Here are the calculated minimum optical phonon frequencies of 11 crystals of three elements. Method: PBEsol, run in VASP 6.6.1. Unlike the other columns, the mean atomic mass follows directly from the formula.

| crystal | structure | min. optical phonon at Γ (cm⁻¹) | mean atomic mass (u) |
|---|---|---|---|
| CsCu2I3 | Cmcm | -37 | 107 |
| Nb2SnO6 | P-3m1 | -40 | 45 |
| Lu2TlAg | Heusler | 67 | 166 |
| CaCO3 | Pnma | 83 | 20 |
| CaSnN2 | R-3m | 78 | 47 |
| InCu3O2 | P2 | -51 | 56 |
| AgAsO2 | C2 | 51 | 54 |
| Y2Ga3N5 | Immm | -333 | 46 |
| SrPtSi3 | I4mm | 121 | 73 |
| SrCu2P2 | I4/mmm | -47 | 55 |
| ZnHg2Te3 | C2 | 27 | 142 |

In this set, the mean atomic mass does not follow the minimum optical phonon frequency in any clear way. A minus sign in the frequency column marks an imaginary frequency. Such a frequency means that this form of the structure is not stable.